# Computed band gap, ionisation energy and electron affinity for a set of films that contain oxygen

The table below summarises the band gap, ionisation energy and electron affinity of 14 films that contain oxygen. All values were obtained from LDA calculations performed in VASP. Prior to these calculations, all structures were relaxed using HSE06.

\begin{tabular}{lrrrrr}
\hline
crystal & crystal structure & film & band gap (eV) & ionisation energy (eV) & electron affinity (eV) \\
\hline
K2Ge2Pb2O7(10-10) & P-3 & 10.0 Å & 2.388 & 4.95 & 2.6 \\
CaO2(010) & C2/c & 3.5 Å & 2.774 & 5.42 & 2.6 \\
HfGeO4(101) & I4\_1/a & 13.2 Å & 3.430 & 6.51 & 3.1 \\
SrTa2O6(10-11) & P-31m & 10.4 Å & 4.285 & 7.43 & 3.1 \\
Ba2Sn3O8(110) & C2/m & 11.4 Å & 2.006 & 5.24 & 3.2 \\
CaSnO3(10-11) & R-3 & 13.6 Å & 2.130 & 5.38 & 3.2 \\
AlCuO2(10-10) & P6\_3/mmc & 12.3 Å & 1.514 & 5.21 & 3.7 \\
Ca2Ge3O8(110) & C2/m & 10.3 Å & 3.082 & 6.90 & 3.8 \\
HfO2(100) & P2\_1/c & 5.0 Å & 3.564 & 7.66 & 4.1 \\
SiGeN2O(010) & Cc & 11.3 Å & 2.488 & 6.84 & 4.4 \\
Zn2GaNO2(100) & Cmc2\_1 & 9.6 Å & 1.438 & 5.91 & 4.5 \\
Bi2SO2(001) & Pnnm & 9.5 Å & 0.437 & 4.98 & 4.5 \\
ZnMoO4(110) & P2/c & 3.6 Å & 3.192 & 7.93 & 4.7 \\
Ga2O3(010) & Pbcn & 5.0 Å & 1.279 & 6.83 & 5.6 \\
\hline
\end{tabular}

On the whole, the data show a positive tendency, with a larger band gap mostly found alongside a higher ionisation energy. One exception is Ga2O3(010) relative to K2Ge2Pb2O7(10-10). The ionisation energy is 6.83 eV for Ga2O3(010) and 4.95 eV for K2Ge2Pb2O7(10-10), but the band gap of Ga2O3(010), 1.279 eV, is smaller than the 2.388 eV of K2Ge2Pb2O7(10-10). ZnMoO4(110) shows the highest ionisation energy of the set (7.93 eV). At the other end lies K2Ge2Pb2O7(10-10), with 4.95 eV. Ca2Ge3O8(110) and Ga2O3(010) have nearly the same ionisation energy (6.90 eV and 6.83 eV) but clearly different values of the band gap (3.082 eV and 1.279 eV).